Calculated electron affinity, ionisation energy and band gap are given for 9 films with (10-10) faces that contain antimony. The calculations used HSE06@PBE and were run in GPAW. The crystal structures had been relaxed with PBEsol before these calculations.

\begin{tabular}{lrrrrr}
\hline
crystal & crystal structure & film & electron affinity (eV) & ionisation energy (eV) & band gap (eV) \\
\hline
Li6SbAs(10-10) & R-3m & 6.5 Å & 2.60 & 3.7 & 1.1 \\
Ga3SbAs2(10-10) & – & 10 Å, Sb at the surface & 3.65 & 4.4 & 0.8 \\
GaSb(10-10) & wurtzite & 7.5 Å & 3.73 & 4.8 & 1.1 \\
Ga3Sb2As(10-10) & – & 11 Å, As at the surface & 3.92 & 5.0 & 1.1 \\
AlSb(10-10) & wurtzite & 15.1 Å & 3.62 & 5.1 & 1.5 \\
Ga3Sb2P(10-10) & – & 11 Å, P at the surface & 4.25 & 5.2 & 0.9 \\
Al3In3SbAs3P2(10-10) & P31m & 18.6 Å & 3.62 & 5.3 & 1.6 \\
Al6SbAs5(10-10) & P31m & 6.1 Å & 4.25 & 5.6 & 1.4 \\
Al6SbAs3P2(10-10) & P31m & 18.1 Å & 3.57 & 5.7 & 2.1 \\
\hline
\end{tabular}

The band gap ranges from 0.8 eV for Ga3SbAs2(10-10) to 2.1 eV for Al6SbAs3P2(10-10). The ionisation energy and the band gap broadly rise together: a higher ionisation energy usually comes with a larger band gap. A counterexample is Ga3Sb2P(10-10) against Li6SbAs(10-10): its ionisation energy is higher (5.2 eV against 3.7 eV), but its band gap of 0.9 eV is smaller than the 1.1 eV of Li6SbAs(10-10). A mean band gap of 1.6 eV is found for the 4 crystals that contain aluminium, and one of 1.0 eV for the rest.